**Lattice parameter a and lattice parameter b for a set of crystals of space group P-1**

For 7 crystals of space group P-1, lattice parameter a and lattice parameter b were calculated with optB88-vdW using SIESTA 5.4.2. The results are given below.

| crystal | a (Å) | b (Å) |
|---|---|---|
| HfTaW2O8 | 4.9466 | 5.7456 |
| HfTa2WO8 | 4.8948 | 5.7440 |
| ZrHf2TiO8 | 4.8142 | 5.7540 |
| ZrHfTi2O8 | 4.7714 | 5.6511 |
| AuO2F6 | 4.7499 | 4.9576 |
| ZrTiSiSnO8 | 4.6718 | 5.5404 |
| H3C4S2NO | 4.5668 | 5.5890 |

ZrHf2TiO8 has the largest lattice parameter b, at 5.7540 Å. AuO2F6 has the smallest, at 4.9576 Å. Where the lattice parameter b is larger, the lattice parameter a is usually larger too.

Compared with AuO2F6, H3C4S2NO has a larger lattice parameter b (5.5890 Å against 4.9576 Å) but a smaller lattice parameter a (4.5668 Å against 4.7499 Å), contrary to the tendency. Mean lattice parameter b: 5.7237 Å for the 4 crystals that contain hafnium, 5.3623 Å for the remaining ones.